For 12 crystals of space group P3m1 that contain carbon, the lattice parameter a, density of states near the Fermi level and formation energy were calculated with LDA in SIESTA 5.4.2. The values are collected in the following table. Unlike the other columns, the mean atomic mass is obtained from the formula rather than from the calculations.

\begin{tabular}{lrrrr}
\hline
crystal & a (Å) & mean atomic mass (u) & DOS within 0.2 eV of the Fermi level (states/eV per atom) & formation energy (eV/atom) \\
\hline
Si5C & 3.5566 & 25.4 & 0.12 & 0.27 \\
Si3Ge2C & 3.6170 & 40.3 & 0.13 & 0.32 \\
GeSn2C & 3.8958 & 80.5 & 0.20 & 0.70 \\
Ge5Sn2C & 3.9773 & 76.6 & 0.22 & 0.49 \\
Ge2SnPb3C2 & 3.5695 & 113.7 & 0.33 & 0.90 \\
WSiC2 & 3.0819 & 59.0 & 0.33 & 0.22 \\
ZrNb2CN2 & 3.1508 & 52.8 & 0.40 & -1.51 \\
TaGeSnC & 3.2236 & 96.1 & 0.47 & 0.38 \\
Nb2MoCN2 & 3.0826 & 53.6 & 0.51 & -1.03 \\
VGeSnC & 3.0858 & 63.6 & 0.60 & 0.43 \\
NbVC & 2.9855 & 52.0 & 0.61 & -0.49 \\
HfTaCN & 3.0253 & 96.4 & 0.65 & -1.10 \\
\hline
\end{tabular}

Crystals with a larger lattice parameter a tend to have a lower density of states near the Fermi level. Ge5Sn2C and Si5C run against this tendency. Ge5Sn2C has the larger lattice parameter a of the two (3.9773 Å and 3.5566 Å), while its density of states near the Fermi level is higher (0.22 states/eV per atom and 0.12 states/eV per atom). Likewise, TaGeSnC has a larger lattice parameter a than WSiC2 (3.2236 Å versus 3.0819 Å), while its density of states near the Fermi level is higher, at 0.47 states/eV per atom against 0.33 states/eV per atom.